Electron affinity, mean nearest-neighbour distance and effective electron mass for a set of sheets that contain tellurium

The electron affinity, mean nearest-neighbour distance and effective electron mass given here for 9 sheets that contain tellurium are calculated values, obtained with r2SCAN+D3(BJ) in VASP.

| crystal | form | electron affinity (eV) | mean nearest-neighbour distance (Å) | electron mass (mₑ) |
|---|---|---|---|---|
| CdMoTeO6 | 2 layers | 4.8 | 1.863 | 1.10 |
| AsPTe3 | 3 layers | 4.1 | 2.645 | 0.09 |
| Bi2Te3 | 2 layers | 4.4 | 3.097 | 0.10 |
| CrGeTe3 | single layer | 4.4 | 2.584 | 0.34 |
| InTe | 3 layers | 4.1 | 2.814 | 0.31 |
| Sb2Te3 | 2 layers | 4.2 | 3.028 | 0.10 |
| W2TeS3 | 2 layers | 3.4 | 2.454 | 0.44 |
| Sb4Te5Se | single layer | 4.3 | 2.993 | 0.12 |
| BiSb5Te9 | 2 layers | 4.3 | 3.027 | 0.10 |

With 3.097 Å, the mean nearest-neighbour distance of Bi2Te3 is the largest in the table. That of CdMoTeO6, 1.863 Å, is the smallest. Crystals with a larger mean nearest-neighbour distance tend to have a smaller effective electron mass. The tendency is not followed by Bi2Te3 and AsPTe3. Although the mean nearest-neighbour distance of Bi2Te3 is larger (3.097 Å against 2.645 Å), its effective electron mass is larger than that of AsPTe3 (0.10 mₑ against 0.09 mₑ).